The table lists the minimum direct gap, density and volume per atom of 11 crystals that contain sulfur, calculated with PBE in Quantum ESPRESSO. Mean atomic masses were determined from the formulas and are not computed results.

| crystal | structure | minimum direct gap (eV) | density (g/cm³) | mean atomic mass (u) | volume per atom (Å³) |
|---|---|---|---|---|---|
| Zn5Te2S3 | R3m | 0.250 | 4.73 | 67.83 | 23.83 |
| InAgS2 | I-42d | 0.326 | 4.72 | 71.70 | 25.22 |
| TaPb2SbS6 | C2/m | 0.445 | 6.11 | 90.95 | 24.71 |
| HgPbS2 | P-4m2 | 1.003 | 6.23 | 117.98 | 31.47 |
| Cd6PbS7 | R3m | 1.074 | 4.79 | 79.01 | 27.38 |
| TlReS4 | I4_1/amd | 1.151 | 4.56 | 86.47 | 31.51 |
| LuScS3 | R-3c | 1.636 | 4.44 | 63.22 | 23.65 |
| Ga2S3 | Cc | 1.671 | 3.42 | 47.13 | 22.86 |
| Mg2ZnS3 | P-3m1 | 2.117 | 3.33 | 35.03 | 17.46 |
| Ca2SnS4 | Ama2 | 2.494 | 3.10 | 46.73 | 25.04 |
| Cs2Sc2SO3 | R-3m | 2.996 | 3.28 | 54.47 | 27.60 |

The minimum direct gap ranges from 0.250 eV for Zn5Te2S3 to 2.996 eV for Cs2Sc2SO3. A larger minimum direct gap generally goes with a lower density in this set. HgPbS2 and Zn5Te2S3 depart from this tendency. HgPbS2 has the larger minimum direct gap (1.003 eV against 0.250 eV), yet its density (6.23 g/cm³) is higher than that of Zn5Te2S3 (4.73 g/cm³).